### Computed density and volume per atom of crystals that contain aluminium

Let's look at 10 crystals that contain aluminium. We use the unnamed code with PBE to calculate their density and volume per atom, and the table sums them up. Unlike the other columns, the mean atomic mass follows from the formula rather than from the calculations.

\begin{tabular}{lrrr}
\hline
crystal & mean atomic mass (u) & density (g/cm³) & volume per atom (Å³) \\
\hline
AlBN (P4/mmm) & 17.3 & 2.4 & 12 \\
ScAl3N3 (P-3m1) & 24.0 & 2.9 & 14 \\
Y2AlN3 (Cmc2\_1) & 41.1 & 4.6 & 15 \\
Al3Au (I4/mmm) & 69.5 & 6.9 & 17 \\
Al2BP3 (P3m1) & 26.3 & 2.5 & 18 \\
Al3BiO3 (P6\_3/m) & 48.3 & 4.5 & 18 \\
Al3BAs4 (Pmm2) & 48.9 & 3.9 & 21 \\
AlCu5 (P6/mmm) & 57.5 & 4.4 & 22 \\
AlAs4 (P2\_1/c) & 65.3 & 5.0 & 22 \\
Al2GaSb3 (P3m1) & 81.5 & 4.5 & 30 \\
\hline
\end{tabular}

The density runs from 2.4 g/cm³ for AlBN up to 6.9 g/cm³ for Al3Au. If we compare any two crystals, the one with the higher density most often has the higher mean atomic mass as well. One exception shows up with Y2AlN3 and AlCu5: Y2AlN3 has the higher density (4.6 g/cm³ against 4.4 g/cm³), and still its mean atomic mass is lower, 41.1 u against 57.5 u. The volume per atom settles it: 22 Å³ for AlCu5 and 15 Å³ for Y2AlN3. Density divides the mean atomic mass by that volume, so even with heavier atoms, AlCu5 ends up the less dense of the two. Group the 3 crystals that contain boron together, and their mean density comes to 2.9 g/cm³. The rest come to 4.7 g/cm³.